# Table of formation energy and lattice parameter c for crystals of space group R3 that contain sulfur

The table lists formation energy and lattice parameter c for 6 crystals of space group R3 that contain sulfur. All values were calculated with optB88-vdW in CP2K.

| crystal | formation energy (eV/atom) | c (Å) |
|---|---|---|
| Na2TaNbS6 | -1.1530 | 16.567 |
| NaLiTaNbS6 | -1.1603 | 16.739 |
| Li2TaNbS6 | -1.1960 | 16.908 |
| Hf3SeS5 | -1.8030 | 17.636 |
| Zr3SeS5 | -1.7883 | 17.723 |
| Hf3Se5S | -1.5201 | 18.642 |

Of these crystals, Na2TaNbS6 has the highest formation energy, at -1.1530 eV/atom. Hf3SeS5 has the lowest formation energy, at -1.8030 eV/atom. Most pairs of crystals follow one pattern. The one with the higher formation energy has the smaller lattice parameter c. Not every pair fits. For Hf3Se5S the formation energy is -1.5201 eV/atom, for Hf3SeS5 it is -1.8030 eV/atom, so Hf3Se5S has the higher formation energy. Its lattice parameter c, 18.642 Å, is still larger than that of Hf3SeS5, 17.636 Å.